Elastic constant C12, Poisson's ratio, elastic constant C11 and volume per atom computed for crystals that contain potassium

This table holds elastic constant C12, Poisson's ratio, elastic constant C11 and volume per atom for 9 crystals that contain potassium, each obtained from LDA calculations run in SIESTA.

| crystal | C12 (GPa) | Poisson's ratio | C11 (GPa) | volume per atom (Å³) |
|---|---|---|---|---|
| KTaO3 (cubic perovskite) | 82.00 | 0.2404 | 502.9 | 12.306 |
| KLiSe (P4/nmm) | 11.50 | 0.2525 | 61.4 | 22.545 |
| KZnF3 (cubic perovskite) | 61.26 | 0.2992 | 178.1 | 12.627 |
| K2BaS2 (P-3m1) | 25.70 | 0.2999 | 58.5 | 30.390 |
| KNaSe (P4/nmm) | 18.03 | 0.3016 | 38.4 | 29.315 |
| KCoF3 (cubic perovskite) | 61.71 | 0.3212 | 164.6 | 12.404 |
| KNbO3 (R3m) | 130.63 | 0.3308 | 297.2 | 12.482 |
| KAlO2 (Fd-3m) | 95.12 | 0.3473 | 113.1 | 15.538 |
| K2InAgCl6 (Fm-3m) | 23.05 | 0.4057 | 71.6 | 25.688 |

Crystals with a larger volume per atom mostly have a lower elastic constant C11. Compare KZnF3 with KCoF3: volume per atom 12.627 Å³ and 12.404 Å³, elastic constant C11 178.1 GPa and 164.6 GPa. Here the larger volume per atom comes with the higher elastic constant C11. A pair close in volume per atom is KTaO3 and KNbO3 (12.306 Å³, 12.482 Å³). Their elastic constants C11 are 502.9 GPa and 297.2 GPa.